## Table of minimum direct gap and mean nearest-neighbour distance for films that contain tin

The table below lists the minimum direct gap and mean nearest-neighbour distance of 8 films that contain tin, all calculated with PBEsol in VASP.

<table>
<tr><th>crystal</th><th>crystal structure</th><th>film</th><th>minimum direct gap (eV)</th><th>mean nearest-neighbour distance (Å)</th></tr>
<tr><td>SnO2(100)</td><td>P4_2/mnm</td><td>11.9 Å</td><td>1.4</td><td>2.04</td></tr>
<tr><td>Cd2SnPb2S5(11-20)</td><td>R3m</td><td>4.0 Å</td><td>1.9</td><td>2.56</td></tr>
<tr><td>HfSnO4(010)</td><td>Cmmm</td><td>6.8 Å</td><td>2.7</td><td>1.99</td></tr>
<tr><td>Si2Ge2SnC(100)</td><td>Imm2</td><td>3.6 Å</td><td>0.8</td><td>2.13</td></tr>
<tr><td>In2SiSnO7(010)</td><td>Cm</td><td>13.3 Å</td><td>2.0</td><td>1.84</td></tr>
<tr><td>Ge2SnN4(010)</td><td>P2_1/m</td><td>8.0 Å</td><td>0.3</td><td>1.84</td></tr>
<tr><td>Sn4PbSe5(110)</td><td>I4/mmm</td><td>12.0 Å</td><td>0.4</td><td>2.80</td></tr>
<tr><td>ZnSn2O5(001)</td><td>Cmcm</td><td>15.4 Å</td><td>0.9</td><td>2.00</td></tr>
</table>

Of the crystals in the table, HfSnO4(010) has the largest minimum direct gap (2.7 eV) and Ge2SnN4(010) the smallest minimum direct gap (0.3 eV). In this table the minimum direct gap and the mean nearest-neighbour distance show no clear relation to each other. Averaged over the 4 crystals that contain oxygen, the minimum direct gap is 1.8 eV. For the remaining crystals the mean is 0.8 eV.